Maximum atomic spin moment and maximum gap near the Fermi level, calculated for point defects in crystals that contain nitrogen

This table holds calculated maximum atomic spin moment and maximum gap near the Fermi level for 13 point defects in crystals that contain nitrogen. The method was HSE06, and the program was VASP 6.6.1. All calculations use structures relaxed with LDA.

| crystal | crystal structure | defect | max. spin moment of an atom (μB) | max. gap near the Fermi level (eV) |
|---|---|---|---|---|
| AlBN2 | – | Zn-doped, sheet, cell of 32 atoms | 0.269 | 3.68 |
| Si3N4 | I-43d | Si vacancy, cell of 27 atoms | 0.518 | 3.25 |
| Si9Ge3N16 | P1 | C-doped, cell of 28 atoms | 0.382 | 3.02 |
| Si2GeN4 | Pm | Ge vacancy (site 2 of 2), cell of 27 atoms | 0.799 | 2.90 |
| Si3Ge3N8 | Pm | C-doped, cell of 28 atoms | 0.411 | 2.77 |
| Ge2SiN4 | Pm | O-doped, cell of 28 atoms | 0.302 | 2.71 |
| BN | – | Ge-doped, sheet, cell of 32 atoms | 0.330 | 2.69 |
| Si5GeN8 | I-4 | Bi-doped, cell of 28 atoms | 0.155 | 1.62 |
| ScAl5N6 | R3 | N vacancy (site 2 of 4), cell of 23 atoms | 0.277 | 1.52 |
| Ge3N4 | P31c | N interstitial, cell of 29 atoms | 0.556 | 1.47 |
| GaAl3N4 | P3m1 | Al vacancy (site 2 of 3), cell of 31 atoms | 0.546 | 1.41 |
| Al5InN6 | P3m1 | 5.56% C | 0.299 | 1.23 |
| MgSnN2 | R3m | Mg-on-Sn antisite, cell of 64 atoms | 0.689 | 0.58 |

No clear link between maximum atomic spin moment and maximum gap near the Fermi level appears here. The maximum atomic spin moment hardly separates O-doped Ge2SiN4 (0.302 μB) from Al5InN6 with 5.56% C (0.299 μB). Their maximum gaps near the Fermi level, 2.71 eV and 1.23 eV, are clearly apart.